## Maximum zone-centre phonon frequency without LO shift, formation energy and minimum optical phonon frequency across crystals of space group I-42m, computed values

For 9 crystals of space group I-42m we computed the maximum zone-centre phonon frequency without LO shift, formation energy and minimum optical phonon frequency with MACE-MPA-0 in MACE, and the results are collected in the table.

```
crystal     max. phonon at Γ, no LO shift (cm⁻¹)  formation energy (eV/atom)  min. optical phonon at Γ (cm⁻¹)
KLaHf2O6                                   749.2                      -3.438                              -97
NaLaTi2O6                                  806.6                      -3.180                              -95
KScTi2O6                                   774.2                      -2.994                             -219
ScTi2CuO6                                  834.5                      -2.657                             -256
BaAl2SnO6                                  656.6                      -2.437                             -203
ScGaAg2S4                                  297.8                      -0.797                               52
Cu2ZnSnSe4                                 210.7                      -0.402                               57
Mn2GaAgTe4                                 179.3                      -0.248                               41
NiP4C3                                     435.3                       0.348                              138
```

The highest formation energy belongs to NiP4C3 (0.348 eV/atom), the lowest formation energy to KLaHf2O6 (-3.438 eV/atom). A lower formation energy is usually found in the crystals with a higher maximum zone-centre phonon frequency without LO shift, although not in every case. The tendency does not hold for ScTi2CuO6 and KLaHf2O6. The maximum zone-centre phonon frequency without LO shift of ScTi2CuO6 is higher, 834.5 cm⁻¹ compared with 749.2 cm⁻¹, but its formation energy, -2.657 eV/atom, is higher than that of KLaHf2O6, -3.438 eV/atom. Of the crystals in the table, 5 contain oxygen. Their mean formation energy is -2.941 eV/atom, while the others have a mean of -0.275 eV/atom. The table lists negative numbers for imaginary phonon frequencies, following the usual convention. A structure with such a frequency is not stable in this form.